# Calculated density of states near the Fermi level and work function of films with (11-20) faces

For 9 films with (11-20) faces, the density of states near the Fermi level and work function were calculated in SIESTA at the PBEsol level and are listed in the table. Before these calculations, all structures had been relaxed with r2SCAN.

| crystal | crystal structure | film | DOS within 0.2 eV of the Fermi level (states/eV per atom) | work function (eV) |
|---|---|---|---|---|
| NiS(11-20) | R3m | 9.4 Å | 0.5 | 5.4 |
| CuAuPdSn2(11-20) | P3m1 | 6.7 Å | 0.4 | 4.4 |
| NaCu4S4(11-20) | P-3m1 | 3.8 Å | 0.3 | 4.3 |
| VMoN2(11-20) | P-6m2 | 5.6 Å | 0.7 | 4.1 |
| V2SiC(11-20) | R-3m | 8.6 Å | 0.7 | 4.0 |
| TiAlN2(11-20) | R-3m | 5.8 Å | 0.5 | 3.8 |
| BaHfAs2(11-20) | R-3m | 6.0 Å | 0.6 | 3.0 |
| ScTaN2(11-20) | P6_3/mmc | 7.6 Å | 0.4 | 3.0 |
| Ba2N(11-20) | R-3m | 9.8 Å | 0.4 | 0.5 |

In this set, the density of states near the Fermi level does not follow the work function in any clear way. Across the table the work function ranges from 0.5 eV for Ba2N(11-20) to 5.4 eV for NiS(11-20). Among the 4 crystals that contain nitrogen, the work function averages 2.8 eV. The other crystals average 4.2 eV.